**Computed densities of states near the Fermi level for crystals that contain niobium**

Calculations with LAK in VASP provided the densities of states near the Fermi level of 12 crystals that contain niobium, which are listed in the table below. Structural relaxation preceded these calculations and was performed with PBE. The mean atomic mass requires no calculation, since it is determined by the formula alone.

| crystal | structure | mean atomic mass (u) | DOS within 0.2 eV of the Fermi level (states/eV per atom) |
|---|---|---|---|
| Li2NbOsO6 | R3 | 39.30 | 0.66 |
| Sr2NbBiO6 | P4/mmm | 57.31 | 0.13 |
| LuHfNbAl | Pmm2 | 118.34 | 1.08 |
| Sr2TiNbO6 | P4/mmm | 41.20 | 0.21 |
| Zr2NbO6 | P-3m1 | 41.26 | 0.67 |
| Ba2TiNbO6 | P4/mmm | 51.14 | 0.23 |
| Nb2CO | P-6m2 | 53.46 | 0.08 |
| NaScNb2O6 | P4/mmm | 34.98 | 0.55 |
| NbO2 | rutile | 41.63 | 0.48 |
| TiNbSi2Ge2 | F222 | 57.03 | 0.26 |
| TaNb2VN4 | R3m | 59.22 | 0.58 |
| NbSiC2 | P6_3mc | 36.25 | 0.39 |

Within this set, the density of states near the Fermi level does not follow the mean atomic mass in any clear way.